Density, maximum atomic spin moment and lattice parameter a of crystals of space group P3m1

For 6 crystals of space group P3m1, we calculated the density, maximum atomic spin moment and lattice parameter a with PBE+D3(BJ) in GPAW 26.7.0, and the results are collected in the table below. Unlike the other columns, the mean atomic mass is obtained from the formula rather than from the calculations.

| crystal | mean atomic mass (u) | density (g/cm³) | max. spin moment of an atom (μB) | a (Å) |
|---|---|---|---|---|
| TiAlO3 | 25 | 3.788 | 0.723 | 3.03 |
| VMoTeS3 | 62 | 5.615 | 0.602 | 3.24 |
| VWTeS3 | 76 | 6.913 | 0.617 | 3.24 |
| Ta2Re2SeS7 | 86 | 7.918 | 0.182 | 3.26 |
| VMoTe3S | 94 | 7.072 | 0.685 | 3.42 |
| Re4Te3Se2S3 | 115 | 9.701 | 0.410 | 3.27 |

The lattice parameter a ranges from 3.03 Å for TiAlO3 to 3.42 Å for VMoTe3S. A larger lattice parameter a is, for most entries, accompanied by a higher mean atomic mass. For VMoTe3S and Re4Te3Se2S3, the trend does not hold: the lattice parameter a is 3.42 Å for VMoTe3S and 3.27 Å for Re4Te3Se2S3, whereas the mean atomic mass is 94 u and 115 u, respectively, so the mean atomic mass of VMoTe3S is lower. Of the crystals in the table, 3 contain vanadium. Their mean lattice parameter a is 3.30 Å, whereas that of the others is 3.19 Å.